For 13 crystals of space group Pm that contain oxygen, the maximum atomic spin moment, band gap on the k-point mesh and formation energy were calculated with PBE+U in VASP and are given below. Gaps under 0.1 eV are given as zero.

| crystal | max. spin moment of an atom (μB) | gap on the k-point mesh (eV) | formation energy (eV/atom) |
|---|---|---|---|
| Ta3V4ReO20 | 0.99 | 0.00 | −2.70 |
| NaLiCr3O7 | 2.84 | 0.00 | −2.00 |
| Cr3NiP4O16 | 2.92 | 0.00 | −2.42 |
| Li3V6O16 | 0.89 | 0.00 | −2.38 |
| Fe3NiP4O16 | 4.34 | 0.00 | −2.23 |
| LiMn4InO10 | 3.82 | 0.17 | −1.64 |
| V3FeAg2O10 | 4.21 | 0.26 | −1.80 |
| Li2V3MnO10 | 2.98 | 0.62 | −2.22 |
| Mn3CoP4O16 | 3.89 | 0.84 | −2.35 |
| Ca4VBi5O13 | 1.89 | 1.30 | −2.31 |
| Lu3ScV4O12 | 1.82 | 1.93 | −3.29 |
| GdFe4Bi3O12 | 6.84 | 2.26 | −1.96 |
| Hf4Ni3PbO12 | 1.80 | 2.72 | −2.79 |

In the table, Li3V6O16 has the smallest maximum atomic spin moment, 0.89 μB, and GdFe4Bi3O12 the largest, 6.84 μB. Across the table, formation energy and maximum atomic spin moment largely rise together. The trend does not hold for NaLiCr3O7 compared with Mn3CoP4O16. With a formation energy of −2.00 eV/atom against −2.35 eV/atom, NaLiCr3O7 still has the smaller maximum atomic spin moment, 2.84 μB against 3.89 μB.